We have now completed r2SCAN calculations in VASP for 17 crystals that contain arsenic, and the table below gives the resulting Young's modulus, transverse speed of sound and minimum optical phonon frequency for each of them.

```
crystal	structure	Young's modulus (GPa)	transverse speed of sound (km/s)	min. optical phonon at Γ (cm⁻¹)
RuAs2	Pnnm	288.4	3.8	134
Al3AsP2	Imm2	125.4	4.2	120
PtAs2	Pa-3	243.8	3.1	106
Si3As4	P-43m	113.0	3.3	103
Al3As2N	I-4m2	142.8	3.8	93
GaAlAs2	P-4m2	115.6	3.2	90
Al3SbAsP	Cm	106.2	3.4	85
Al3SbAsP	Imm2	105.3	3.4	78
Ga4SbAs3	P-43m	106.8	2.8	76
AlGa2As3	I-4m2	115.0	3.1	74
Al3Sb2As	Imm2	90.3	3.0	71
AlInAsP	P3m1	96.5	3.0	65
In3AsP2	Imm2	84.0	2.6	60
AlInAs2	P3m1	89.3	2.7	58
Al4SbAs2P	P3m1	103.4	3.4	49
AlIn2As3	P3m1	84.8	2.6	45
CsSn2AsBr2	P-6m2	32.1	1.6	37
```

The Young's modulus ranges from 32.1 GPa for CsSn2AsBr2 up to 288.4 GPa for RuAs2. On the whole, crystals with a higher Young's modulus also tend to have a higher minimum optical phonon frequency, although the trend is not without exceptions. This tendency does not hold everywhere. AlGa2As3 has a higher Young's modulus than Al3SbAsP (Cm) (115.0 GPa against 106.2 GPa), yet its minimum optical phonon frequency of 74 cm⁻¹ is lower than the 85 cm⁻¹ of Al3SbAsP (Cm).